The table lists the bulk modulus and Young's modulus of 18 crystals of space group P4/mmm, calculated with PET-OMat-S in UPET.

```
crystal,bulk modulus (GPa),Young's modulus (GPa)
LaVZn2,54.1,56.36
Sr2MnHgO4,33.2,56.52
Ba2CeCrS6,52.1,57.94
MnCrTe2,51.4,68.63
Mn2AuSi,119.3,98.11
AlFe2Co,154.6,107.86
Al5FeCu4,127.6,116.83
Mn2GaRh,139.0,124.34
HfTaSi2,136.3,126.73
Mg2Mn6CN,97.2,150.44
MnFeW2,233.3,156.85
Sr2NiOsO6,124.5,159.79
MnAl2,95.5,165.85
BaFe2PbO6,122.6,174.65
Mn2CoNi,168.1,192.84
Nb2NiWMo4,216.5,202.72
Ti2NbRu3,213.5,238.61
K2NbSbO6,153.3,265.79
```

Crystals with a higher bulk modulus tend to have a higher Young's modulus as well, though not without exceptions. One departure from this is found for AlFe2Co compared with MnAl2. The bulk modulus is higher for AlFe2Co (154.6 GPa against 95.5 GPa), but the Young's modulus is lower (107.86 GPa against 165.85 GPa).

The tendency is also broken by MnFeW2 and K2NbSbO6: the bulk modulus is higher for MnFeW2 (233.3 GPa) than for K2NbSbO6 (153.3 GPa), yet the Young's modulus of MnFeW2, 156.85 GPa, is lower than the 265.79 GPa found for K2NbSbO6. Among the 3 crystals that contain niobium, the bulk modulus averages 194.4 GPa, against 113.9 GPa among the others. The bulk modulus is highest for MnFeW2, with 233.3 GPa, and lowest for Sr2MnHgO4, with 33.2 GPa.